### The density, mean nearest-neighbour distance and formation energy of crystals that contain palladium

The table lists the density, mean nearest-neighbour distance and formation energy of 9 crystals that contain palladium, calculated with PBEsol in VASP 6.6.1.

| crystal | structure | density (g/cm³) | mean nearest-neighbour distance (Å) | formation energy (eV/atom) |
|---|---|---|---|---|
| K2PdF4 | I4/mmm | 3.66 | 2.228 | -2.09 |
| Mg2InPd | F-43m | 6.23 | 2.859 | -0.38 |
| Pd8Si5Ge3 | Cm | 8.35 | 2.447 | -0.57 |
| NbPdSi | P-62m | 8.47 | 2.501 | -0.70 |
| CoPdSn4 | P4/mmm | 8.59 | 2.689 | -0.28 |
| CuPd3Sn4 | P-3m1 | 9.22 | 2.686 | -0.45 |
| Ni3Pd3Si2 | Pmmm | 9.39 | 2.534 | -0.45 |
| PdPt3Te8 | R-3 | 9.97 | 2.707 | -0.31 |
| CdAuPdPt | P2/m | 15.67 | 2.819 | -0.19 |

Where the mean nearest-neighbour distance is larger, the formation energy is mostly higher too. The tendency does not hold for Mg2InPd and CoPdSn4: the mean nearest-neighbour distance of Mg2InPd is larger (2.859 Å against 2.689 Å), but its formation energy, -0.38 eV/atom, is lower than that of CoPdSn4, -0.28 eV/atom. The formation energy ranges from -2.09 eV/atom for K2PdF4 to -0.19 eV/atom for CdAuPdPt.